Table of volume per atom, density of states near the Fermi level and density, calculated with WC in SIESTA, covering 7 crystals of space group R32. The mean atomic mass needs no calculation beyond the formula.

| crystal | mean atomic mass (u) | volume per atom (Å³) | DOS within 0.2 eV of the Fermi level (states/eV per atom) | density (g/cm³) |
|---|---|---|---|---|
| Nb3V3Sn2 | 83.62 | 16.78 | 1.4 | 8.28 |
| GaAg3O3 | 63.05 | 14.41 | 0.6 | 7.27 |
| AlAg3O3 | 56.94 | 14.20 | 0.5 | 6.66 |
| Ag3BO3 | 54.63 | 12.80 | 0.2 | 7.09 |
| Al5W | 53.12 | 15.27 | 0.3 | 5.78 |
| Ni3S2 | 48.04 | 12.85 | 0.4 | 6.21 |
| Al5Mo | 38.48 | 15.28 | 0.3 | 4.18 |

Range of density: from 4.18 g/cm³ for Al5Mo up to 8.28 g/cm³ for Nb3V3Sn2. On the whole, crystals with a higher mean atomic mass also have a higher density, though not without exception.

AlAg3O3 goes against this: its mean atomic mass is higher than that of Ag3BO3 (56.94 u against 54.63 u), yet its density of 6.66 g/cm³ is lower than the 7.09 g/cm³ of Ag3BO3. Although its atoms are heavier, AlAg3O3 is less dense than Ag3BO3 because its volume per atom is larger, 14.20 Å³ compared with 12.80 Å³. Averaged over the 3 crystals that contain aluminium, the density is 5.54 g/cm³. The remaining crystals average 7.21 g/cm³.